The table below lists the volume per atom, lattice parameter c and density of 8 crystals of the NiAs type that contain tin, calculated with MACE-MPA-0 in MACE. The column of mean atomic mass derives from the chemical formula rather than from the calculations.

| crystal | volume per atom (Å³) | c (Å) | density (g/cm³) | mean atomic mass (u) |
|---|---|---|---|---|
| IrSn | 20.0 | 5.7608 | 12.94 | 155 |
| PtSn | 20.9 | 5.5524 | 12.45 | 157 |
| AuSn | 23.8 | 5.6442 | 10.99 | 158 |
| NiSn | 17.7 | 5.1360 | 8.34 | 89 |
| CuSn | 19.4 | 5.0870 | 7.81 | 91 |
| InSn | 29.7 | 6.9639 | 6.53 | 117 |
| SnSe | 28.0 | 7.3276 | 5.87 | 99 |
| SiSn | 23.1 | 7.0080 | 5.27 | 73 |

On the whole, the lattice parameter c follows the volume per atom, with a larger volume per atom usually accompanied by a larger lattice parameter c. Compared with IrSn, PtSn has the larger volume per atom (20.9 Å³ against 20.0 Å³), but its lattice parameter c, 5.5524 Å, is smaller than the 5.7608 Å of IrSn. The lattice parameter c ranges from 5.0870 Å for CuSn to 7.3276 Å for SnSe.